Using CP2K with PBE, mean nearest-neighbour distance and formation energy were computed for 16 crystals that contain tantalum, and these values make up the table below.

| crystal | mean nearest-neighbour distance (Å) | formation energy (eV/atom) |
|---|---|---|
| TaNbBi2 (Cm) | 2.9005 | 0.4735 |
| ZrTaCu2 (Pmma) | 2.5995 | 0.0407 |
| TaNiSiGe (Pm) | 2.4510 | -0.2363 |
| Ta3Al3Ru2 (Pmm2) | 2.6700 | -0.3291 |
| YTaSiGe (Pmc2_1) | 2.6404 | -0.4555 |
| TaVMoSi6 (P2) | 2.5178 | -0.4691 |
| TaAlCoRu (P4mm) | 2.6136 | -0.4891 |
| Ta2NbWSe8 (P-1) | 2.5552 | -0.4927 |
| ZrTaSi2 (Pmc2_1) | 2.5479 | -0.6548 |
| Ti2TaC3 (P-6m2) | 2.1053 | -0.6766 |
| Ta4C3 (R3m) | 2.1941 | -0.6866 |
| Ta2AsP (P-6m2) | 2.5607 | -0.7651 |
| Ta3AsP2 (Imm2) | 2.5389 | -0.8364 |
| TaOsSb2O8 (I-4) | 1.9558 | -1.3760 |
| ScTaPb2O6 (Fm-3m) | 2.1816 | -2.4046 |
| LaTaO4 (Pmn2_1) | 1.9672 | -3.0881 |

The mean nearest-neighbour distance ranges from 1.9558 Å for TaOsSb2O8 up to 2.9005 Å for TaNbBi2. As a rule, though not without exceptions, a higher formation energy goes together with a larger mean nearest-neighbour distance in this table. Compare TaNiSiGe with Ta2AsP. With -0.2363 eV/atom against -0.7651 eV/atom, TaNiSiGe has the higher formation energy, and still its mean nearest-neighbour distance is smaller: 2.4510 Å against 2.5607 Å.